**Minimum direct gap, effective hole mass and effective electron mass of crystals that contain sulfur**

The table below lists the minimum direct gap, effective hole mass and effective electron mass of 14 crystals that contain sulfur, all of which I calculated with r2SCAN in the unnamed code. The structures used here had been relaxed beforehand with PBE, not with the method of the calculations themselves.

| crystal | minimum direct gap (eV) | hole mass (mₑ) | electron mass (mₑ) |
|---|---|---|---|
| Cd3Hg2SeS4 (R3m) | 0.383 | 0.2 | 0.06 |
| Cd5Se2S3 (Cm) | 1.192 | 0.3 | 0.12 |
| Zn4Te2SeS (Cm) | 1.438 | 0.3 | 0.13 |
| Zn3CdSe2S2 (P3m1) | 1.217 | 0.4 | 0.14 |
| Zn3TeS2 (P3m1) | 0.686 | 0.3 | 0.16 |
| Ga2CdS4 (I-4) | 2.571 | 0.5 | 0.23 |
| Mg3TeS2 (P3m1) | 1.865 | 0.5 | 0.26 |
| Na2AgBi3S6 (C2/m) | 1.739 | 0.5 | 0.26 |
| ScAgSO (I-4m2) | 1.312 | 0.6 | 0.36 |
| Zr2HfGeS8 (Pmm2) | 0.422 | 0.5 | 0.41 |
| In8TeSeS6 (Cm) | 1.801 | 0.9 | 0.45 |
| RbK5S6 (Amm2) | 2.046 | 2.1 | 0.53 |
| K5LiS6 (Amm2) | 2.042 | 2.2 | 0.56 |
| InAuS3 (C2/c) | 0.805 | 1.7 | 0.60 |

I see a general tendency for the effective hole mass to be larger in crystals whose effective electron mass is larger. The effective hole mass of Zn3TeS2 is smaller than that of Zn3CdSe2S2 (0.3 mₑ against 0.4 mₑ), even though Zn3TeS2 has the larger effective electron mass (0.16 mₑ against 0.14 mₑ). A mean effective hole mass of 0.3 mₑ for the 4 crystals that contain cadmium stands against a mean of 1.0 mₑ for all others.